### Calculated mean nearest-neighbour distance, electron affinity, ionisation energy and surface energy for films with (100) faces that contain oxygen

The table below lists the mean nearest-neighbour distance, electron affinity, ionisation energy and surface energy of 11 films with (100) faces that contain oxygen, all calculated with HSE06 in the unnamed plane-wave code.

\begin{tabular}{lrrrrrr}
\hline
crystal & crystal structure & film & mean nearest-neighbour distance (Å) & electron affinity (eV) & ionisation energy (eV) & surface energy (J/m²) \\
\hline
BiVO4(100) & I4\_1/amd & 11.0 Å & 1.794 & 4.373 & 8.18 & 0.3 \\
Pb3O4(100) & Pbam & 13.6 Å & 2.199 & 4.312 & 6.60 & 0.2 \\
Ca2PtO4(100) & Pbam & 5.7 Å & 2.056 & 3.496 & 4.88 & 1.9 \\
Ga2O3(100) & Pbcn & 11.0 Å & 1.903 & 3.470 & 7.51 & 1.2 \\
SiO2(100) & rutile & 8.4 Å & 1.723 & 3.165 & 9.97 & 1.2 \\
HfO2(100) & P2\_1/c & 5.0 Å & 1.988 & 3.147 & 8.36 & 1.7 \\
Zn2GaNO2(100) & Cmc2\_1 & 4.8 Å & 1.900 & 3.091 & 6.10 & 0.9 \\
Sr2ZnCu2S2O2(100) & I4/mmm & 6.0 Å & 2.245 & 2.848 & 4.46 & 0.8 \\
LaZnPO(100) & P4/nmm & 12.0 Å & 2.355 & 2.232 & 4.16 & 0.9 \\
Ba2Cu2O3(100) & C2/m & 12.9 Å & 1.984 & 1.200 & 4.39 & 0.5 \\
Sr2TiO4(100) & I4/mmm & 7.7 Å & 2.067 & 1.057 & 4.79 & 1.0 \\
\hline
\end{tabular}

The electron affinity ranges from 1.057 eV for Sr2TiO4(100) up to 4.373 eV for BiVO4(100). Comparing the columns, crystals with a larger electron affinity mostly have a higher ionisation energy as well. Compare Pb3O4(100) and SiO2(100). Pb3O4(100) has the larger electron affinity, 4.312 eV against 3.165 eV. But its ionisation energy, 6.60 eV, is lower than the 9.97 eV of SiO2(100). Compare Ca2PtO4(100) and Ga2O3(100). Their electron affinity is nearly the same (3.496 eV and 3.470 eV), but their ionisation energy differs clearly: 4.88 eV against 7.51 eV.